For 13 crystals of space group Cmmm, the table gives density and mean nearest-neighbour distance as calculated with LDA in SIESTA.

```
crystal	density (g/cm³)	mean nearest-neighbour distance (Å)
TaSeO	9.598	2.20
TiWO4	7.789	1.96
HfSi	10.383	2.70
VInO4	5.767	1.89
MnW	15.110	2.53
GaIn3	7.440	3.02
Ir3O8	9.693	1.88
ScTaO4	6.990	1.98
Nb4CN3	8.337	2.17
Al2Cu	4.698	2.65
CuSn2	7.848	2.73
TiTaSi2	8.104	2.54
Al7Cu	3.473	2.73
```

- The density ranges from 3.473 g/cm³ for Al7Cu to 15.110 g/cm³ for MnW.
- The mean nearest-neighbour distance does not follow the density in any clear way here.
- For TiWO4, density 7.789 g/cm³ and mean nearest-neighbour distance 1.96 Å, for CuSn2, 7.848 g/cm³ and 2.73 Å: close in density, clearly apart in mean nearest-neighbour distance.